This table collects PET-MAD-S 1.6 results for the estimated Vickers hardness, volume per atom and transverse speed of sound of 8 crystals of space group Cm. I performed the calculations with UPET.

```
crystal	estimated Vickers hardness (GPa)	volume per atom (Å³)	transverse speed of sound (km/s)
Ga7AsP6	7.2	20.562	3.3
Si12Ge3Sn	7.5	21.418	3.9
Al6As5P	6.2	22.514	3.4
Al3Ga2InP6	6.7	21.218	3.6
Al2Ga3InN6	15.6	11.695	4.3
Ge3C	9.8	16.919	3.4
In2BAsP2	6.5	20.907	2.9
AlIn5SbAs3P2	4.2	27.398	2.3
```

Crystals with a higher estimated Vickers hardness tend to have a smaller volume per atom. Compare Si12Ge3Sn and In2BAsP2. The estimated Vickers hardness of Si12Ge3Sn is higher (7.5 GPa against 6.5 GPa), but its volume per atom is larger (21.418 Å³ against 20.907 Å³), contrary to the tendency. The volume per atom ranges from 11.695 Å³ for Al2Ga3InN6 to 27.398 Å³ for AlIn5SbAs3P2.